# Point defects in crystals that contain silicon: change in volume per atom and maximum gap near the Fermi level

Calculated change in volume per atom and maximum gap near the Fermi level are tabulated for 9 point defects in crystals that contain silicon. Calculations were done with r2SCAN+D3(BJ) in VASP 6.6.1.

| crystal | crystal structure | defect | change in volume (%) | max. gap near the Fermi level (eV) |
|---|---|---|---|---|
| Mg8SiGe3 | Pm-3m | Ca-doped, cell of 24 atoms | 2.741 | 0.5 |
| CrSiTe3 | R-3 | Ge-doped, cell of 30 atoms | 0.241 | 0.6 |
| InSiTe3 | P-31m | Cd-doped, cell of 30 atoms | −0.653 | 0.6 |
| SiSe2 | P2_1/c | 6.25% Cl | 2.033 | 1.3 |
| GeSiC2 | P-6m2 | Al-doped, cell of 36 atoms | −1.042 | 1.4 |
| SiS2 | CdI2 type | In-doped, cell of 27 atoms | 3.479 | 1.5 |
| SiGe3O8 | C2/m | 11.1% Ga | 0.857 | 3.3 |
| Si3N4 | P6_3/m | S-doped, cell of 42 atoms | 2.808 | 3.7 |
| SiO2 | I4/mcm | B-doped, cell of 24 atoms | −1.549 | 5.5 |

Knowing the maximum gap near the Fermi level of a crystal here says little about its change in volume per atom. The change in volume per atom ranges from −1.549 % for B-doped SiO2 to 3.479 % for In-doped SiS2.